The table lists Fermi velocity and density of states at the Fermi level for 6 crystals that contain aluminium, calculated at the r2SCAN level with VASP 6.6.1. The crystal structures were relaxed beforehand with PBEsol.

```
crystal,mean Fermi velocity (×10⁵ m/s),DOS at the Fermi level (states/eV per atom)
AlCuRh (P3m1),5.9,0.42
AlCuIr (P3m1),6.0,0.38
Al3In (I4/mmm),14.8,0.42
Al3Sn (I4/mmm),13.9,0.38
Al3Sb (I4/mmm),12.4,0.46
Al3Cu (I4/mmm),13.1,0.33
```

Among these crystals, the highest Fermi velocity belongs to Al3In and the lowest Fermi velocity to AlCuRh. The density of states at the Fermi level and the Fermi velocity show no clear relation in this table. The 3 crystals that contain copper have a mean Fermi velocity of 8.3 ×10⁵ m/s, the others one of 13.7 ×10⁵ m/s.